Films that contain aluminium: ionisation energy and minimum direct gap

Below are the ionisation energy and minimum direct gap of 6 films that contain aluminium, as calculated using PBE+D3(BJ) in Quantum ESPRESSO 7.5. Relaxed structures from r2SCAN served as the starting point for these calculations.

| crystal | crystal structure | film | ionisation energy (eV) | minimum direct gap (eV) |
|---|---|---|---|---|
| Al7Sb2As5(110) | – | 14 Å, Sb at the surface | 4.73 | 1.000 |
| Al2PN(11-20) | P3m1 | 8.7 Å | 5.02 | 1.121 |
| AlN(110) | zinc blende | 4.6 Å | 5.11 | 2.161 |
| AlAs(110) | – | 14 Å, As at the surface | 5.29 | 1.415 |
| AlIn2P2N(11-20) | P3m1 | 7.7 Å | 5.33 | 0.961 |
| Al7As5P2(110) | – | 14 Å, P at the surface | 5.35 | 1.367 |

The minimum direct gap shows no clear dependence on the ionisation energy in these results. Of the crystals listed, Al7As5P2(110) has the highest ionisation energy (5.35 eV) and Al7Sb2As5(110) the lowest (4.73 eV).